## Films that contain carbon: band gap and ionisation energy

This table collects calculated band gap and ionisation energy for 19 films that contain carbon. The calculations were carried out in the unnamed plane-wave code with PBEsol.

| crystal | crystal structure | film | band gap (eV) | ionisation energy (eV) |
|---|---|---|---|---|
| CdCN2(11-20) | R-3m | 8.8 Å | 2.2 | 4.999 |
| Si5Ge3C2(010) | Cm | 3.5 Å | 0.6 | 4.977 |
| GeSn2C(100) | Pmn2_1 | 7.8 Å | 0.3 | 4.470 |
| Ge2SnC3(010) | Imm2 | 20.0 Å, H-capped | 1.4 | 4.218 |
| Mg2C(110) | antifluorite | 11.5 Å | 0.5 | 4.016 |
| Si2GeC(100) | Pmn2_1 | 10.1 Å | 0.3 | 4.908 |
| SiC(10-10) | P6_3mc | 8.0 Å, H-capped | 2.6 | 5.013 |
| SiGe6C(11-20) | P3m1 | 3.8 Å | 0.5 | 4.686 |
| In2CS(11-20) | P3m1 | 5.7 Å | 0.2 | 4.760 |
| CaC2(001) | I4/mmm | 9.5 Å | 1.6 | 6.071 |
| KCSN(010) | Pbcm | 6.6 Å | 4.3 | 6.166 |
| Si3GeSnC3(11-20) | R3m | 6.7 Å | 0.3 | 4.601 |
| SiGe2C(11-20) | P3m1 | 7.0 Å | 0.2 | 4.568 |
| Si3GeC(010) | Cm | 3.5 Å | 0.8 | 5.161 |
| HfSiC2(11-20) | R3m | 9.8 Å | 0.8 | 3.780 |
| CsCN(010) | Amm2 | 8.6 Å | 4.3 | 5.668 |
| GeSn3C2(11-20) | P3m1 | 7.5 Å | 0.3 | 4.449 |
| RbSrCO3F(11-20) | P-6m2 | 7.9 Å | 3.6 | 5.309 |
| ZnCN2(110) | I-42d | 12.4 Å | 3.1 | 6.154 |

Crystals whose ionisation energy is higher mostly turn out to have a larger band gap as well. One exception concerns In2CS(11-20) and HfSiC2(11-20). The ionisation energy is higher for In2CS(11-20) (4.760 eV) than for HfSiC2(11-20) (3.780 eV), while the band gap of In2CS(11-20), at 0.2 eV, is smaller than that of HfSiC2(11-20), at 0.8 eV. Another case that does not fit is Si2GeC(100) against Ge2SnC3(010). Although Si2GeC(100) has the higher ionisation energy, at 4.908 eV rather than 4.218 eV, its band gap of 0.3 eV is smaller than the 1.4 eV calculated for Ge2SnC3(010). Looking at the ionisation energy, the two ends of the range are KCSN(010) at 6.166 eV and HfSiC2(11-20) at 3.780 eV.